### Young's modulus, transverse speed of sound, elastic constant C11 and Poisson's ratio for a set of crystals that contain silicon

This table contains 7 crystals that contain silicon and their Young's modulus, transverse speed of sound, elastic constant C11 and Poisson's ratio, each calculated with MACE-MPA-0 in MACE 0.3.16.

| crystal | Young's modulus (GPa) | transverse speed of sound (km/s) | C11 (GPa) | Poisson's ratio |
|---|---|---|---|---|
| Li2HgSiSe4 (I-42m) | 38.65 | 1.785 | 46.4 | 0.293 |
| TaNi2Si2 (I4/mmm) | 126.01 | 2.228 | 184.1 | 0.373 |
| Cu2Si (P-62m) | 88.24 | 2.142 | 188.3 | 0.380 |
| NbPtSi (half-Heusler) | 55.07 | 1.391 | 214.1 | 0.450 |
| Ta2Co3Si4 (P-3m1) | 165.74 | 2.717 | 241.2 | 0.347 |
| SiC (zinc blende) | 383.52 | 7.099 | 341.4 | 0.206 |
| Ge2SiN4 (spinel) | 454.86 | 5.853 | 403.5 | 0.171 |

The highest Young's modulus in the table belongs to Ge2SiN4, at 454.86 GPa. The lowest Young's modulus belongs to Li2HgSiSe4, at 38.65 GPa. Where the transverse speed of sound is higher, the Young's modulus is usually higher as well. Li2HgSiSe4 and NbPtSi run against this tendency: Li2HgSiSe4 has the higher transverse speed of sound (1.785 km/s against 1.391 km/s), yet its Young's modulus is lower (38.65 GPa against 55.07 GPa).